**Nitrogen vacancies in crystals that contain nitrogen: maximum shift of a host atom and outward shift of the neighbours**

We use UPET to calculate, with PET-OMat-S, the maximum shift of a host atom and outward shift of the neighbours of 11 nitrogen vacancies in crystals that contain nitrogen. The table collects the results.

```
crystal   crystal structure                                                               defect  max. shift of a host atom (Å)  mean outward shift of neighbours (Å)
AlGaInN3                 Cm                  N vacancy (next to 1 Ga and 3 In), cell of 35 atoms                          0.185                                  −0.1
Ga3InN4                P3m1                            N vacancy (site 1 of 4), cell of 31 atoms                          0.195                                  −0.1
BN                        –                                   N vacancy, sheet, cell of 31 atoms                          0.048                                   0.0
ScAlN2                 P3m1                  N vacancy (next to 1 Al and 3 Sc), cell of 35 atoms                          0.061                                   0.0
TiPN3                  Amm2                            N vacancy (next to 2 P), cell of 29 atoms                          0.270                                   0.0
ScInN2                 R-3m  N vacancy, −2% biaxial strain in the (0001) plane, cell of 27 atoms                          0.128                                   0.0
Ta3CN2                  R32                                          N vacancy, cell of 23 atoms                          0.028                                   0.0
ZrTi2N3              I4/mmm                  N vacancy (next to 2 Ti and 4 Zr), cell of 29 atoms                          0.069                                   0.0
YScAlN3                  Cm             N vacancy (next to 3 Al, 2 Sc and 1 Y), cell of 23 atoms                          0.175                                   0.1
YSc4N5                 C2/m                   N vacancy (next to 5 Sc and 1 Y), cell of 29 atoms                          0.109                                   0.1
InAlN2                  R3m                           N vacancy (next to 1 Al), cell of 27 atoms                          0.223                                   0.2
```

Here the maximum shift of a host atom gives no clear guide to the outward shift of the neighbours.